Below are calculated values of the maximum zone-centre phonon frequency without LO shift and volume per atom for 10 crystals that contain fluorine. The method throughout was vdW-DF-cx, run in SIESTA 5.4.2. Mean atomic masses are worked out from the formulae alone and are not part of the computed results.

| crystal | max. phonon at Γ, no LO shift (cm⁻¹) | mean atomic mass (u) | volume per atom (Å³) |
|---|---|---|---|
| CdCoF4 (Cmmm) | 482.55 | 41 | 13.6 |
| CsF (CsCl type) | 104.48 | 76 | 22.4 |
| KMgF3 (cubic perovskite) | 446.13 | 24 | 13.2 |
| SrCaF4 (P4/nmm) | 409.46 | 34 | 14.9 |
| AgF (CsCl type) | 194.54 | 63 | 12.9 |
| CaSiF6 (Fm-3m) | 707.56 | 23 | 15.6 |
| MgF2 (fluorite) | 395.46 | 21 | 10.4 |
| LiF (wurtzite) | 508.21 | 13 | 10.7 |
| Cu2AsF (P-4m2) | 291.24 | 55 | 15.0 |
| Sc2Br3F3 (R3) | 401.74 | 48 | 22.1 |

On the whole, crystals with a higher mean atomic mass have a lower maximum zone-centre phonon frequency without LO shift. The tendency is not without exceptions. CdCoF4 goes against this: its mean atomic mass is higher than that of MgF2 (41 u against 21 u), yet its maximum zone-centre phonon frequency without LO shift is higher (482.55 cm⁻¹ against 395.46 cm⁻¹).